The Poisson's ratio and transverse speed of sound of crystals of space group F-43m

Using SevenNet-0 in SevenNet, I worked out the Poisson's ratio and transverse speed of sound for 7 crystals of space group F-43m, and these calculated values make up the table below.

\begin{tabular}{lrr}
\hline
crystal & Poisson's ratio & transverse speed of sound (km/s) \\
\hline
InCu4Au & 0.412 & 1.45 \\
TaMnAlRu & 0.368 & 2.31 \\
MgZnIn4S8 & 0.361 & 2.12 \\
BeWO4 & 0.352 & 2.71 \\
LiYbRhSb & 0.344 & 1.80 \\
V4FeS8 & 0.301 & 2.95 \\
BaSrHfTiO6 & 0.260 & 3.76 \\
\hline
\end{tabular}

The Poisson's ratio ranges from 0.260 for BaSrHfTiO6 up to 0.412 for InCu4Au. In most cases a higher transverse speed of sound goes with a lower Poisson's ratio. TaMnAlRu goes against this. Its transverse speed of sound is higher than that of LiYbRhSb (2.31 km/s against 1.80 km/s), yet its Poisson's ratio is higher (0.368 against 0.344).